Minimum direct gaps across crystals that contain iodine

The table lists minimum direct gaps for 15 crystals that contain iodine, calculated with PBE in FLEUR. The mean atomic mass is derived from the formula rather than computed.

| crystal | structure | mean atomic mass (u) | minimum direct gap (eV) |
|---|---|---|---|
| Sr2IN | R-3m | 79 | 1.94 |
| CuAuHgI4 | P222 | 138 | 0.42 |
| Ag2IBr | P4/nmm | 106 | 2.34 |
| AgI | rock salt | 117 | 2.28 |
| CsSnI3 | P4/mbm | 126 | 0.63 |
| CsGeI2Br | Pmmm | 108 | 1.88 |
| Sr2H3I | P-3m1 | 51 | 2.71 |
| Na2Pb2I3Cl3 | P-4m2 | 95 | 2.19 |
| BaPbAsI | Pmm2 | 137 | 0.85 |
| LaI3 | P6_3/m | 130 | 2.18 |
| CsRb3ICl3 | Pm-3m | 78 | 4.38 |
| Cs2IF | R-3m | 103 | 3.59 |
| CuAgHgI4 | P222 | 126 | 0.61 |
| CsMnI3 | P6_3/mmc | 114 | 1.88 |
| Ba2I2O | Cmmm | 109 | 2.67 |

Crystals with a higher mean atomic mass mostly have a smaller minimum direct gap. Against this tendency, Ba2I2O has a higher mean atomic mass than Sr2IN (109 u against 79 u) and still a larger minimum direct gap (2.67 eV against 1.94 eV). The minimum direct gap ranges from 0.42 eV for CuAuHgI4 to 4.38 eV for CsRb3ICl3. For Sr2IN and CsRb3ICl3, the mean atomic mass is nearly equal (79 u, 78 u), whereas the minimum direct gap is clearly not (1.94 eV, 4.38 eV).